Calculated band gap and density for crystals of space group C2/c

For 6 crystals of space group C2/c, band gap and density were calculated with PBE+D3(BJ) in CP2K, and the table gives the results. Mean atomic mass needs no calculation and is derived from the formula.

```
crystal   band gap (eV)  density (g/cm³)  mean atomic mass (u)
InCuO             0.000             5.83                    65
Sb2Te3            0.000             6.78                   125
SnO2              0.404             5.39                    50
GeSe2             0.753             4.51                    77
CsGaS2            3.110             3.53                    67
CsLuC2O6          4.383             4.61                    43
```

Crystals with a higher density mostly have a smaller band gap. CsLuC2O6 and GeSe2 go against this tendency. The density of CsLuC2O6 is 4.61 g/cm³ and that of GeSe2 is 4.51 g/cm³, but the band gap of CsLuC2O6, 4.383 eV, is larger than that of GeSe2, 0.753 eV.